Calculated shear modulus and elastic constant C12 of crystals that contain gallium

Calculated shear modulus and elastic constant C12 are given for 6 crystals that contain gallium, using PET-MAD-S 1.6 as implemented in UPET.

\begin{tabular}{lrrr}
\hline
crystal & structure & shear modulus (GPa) & C12 (GPa) \\
\hline
Ga3InN4 & Pm-3m & 133.55 & 180 \\
GaIn4N5 & R-3m & 89.93 & 158 \\
NbGaS4 & R-3m & 26.60 & 63 \\
YGa2 & P6/mmm & 46.27 & 53 \\
GaCuSe2 & I-42d & 27.86 & 52 \\
GaInBiAs & P-4m2 & 24.31 & 25 \\
\hline
\end{tabular}

With 133.55 GPa, the shear modulus of Ga3InN4 is the highest in the set. At the other end, GaInBiAs has 24.31 GPa. Where the elastic constant C12 is higher, the shear modulus is usually higher too.

An exception is NbGaS4, whose elastic constant C12 of 63 GPa exceeds that of YGa2 (53 GPa), yet whose shear modulus (26.60 GPa) is lower than that of YGa2 (46.27 GPa). Crystals that contain indium (3 in total) have a mean shear modulus of 82.60 GPa, against 33.58 GPa for the others.